The numbers in this table are calculated, not measured: density and volume per atom for 9 crystals of four elements, from r2SCAN+D3(BJ) runs in VASP.

```
crystal      structure  density (g/cm³)  volume per atom (Å³)
ZrHfTa2Te8        P2/m            7.960                 28.73
Y2Bi2SbCl         P3m1            6.544                 31.84
TaReSn2S8         P2/m            5.518                 21.60
TaW3Se3S5           Cm            8.118                 19.26
W2Mo2Te5Se3         Pm            8.270                 24.00
Y2Bi2PCl          P3m1            6.344                 28.89
Ga4TeSeS2           Cm            4.673                 24.41
TiW3SeS7          P3m1            6.763                 18.47
AlB5P2N4          Amm2            2.320                 11.87
```

The volume per atom of Y2Bi2SbCl is largest in the table at 31.84 Å³, while that of AlB5P2N4 is smallest at 11.87 Å³. There is no obvious pattern linking density to volume per atom among these crystals. Density is the mean atomic mass divided by the volume per atom. With mass in u and volume in Å³, multiplying by 1.6605 gives g/cm³. The volume per atom of W2Mo2Te5Se3 (24.00 Å³) is almost that of Ga4TeSeS2 (24.41 Å³), while the density is 8.270 g/cm³ for W2Mo2Te5Se3 and 4.673 g/cm³ for Ga4TeSeS2.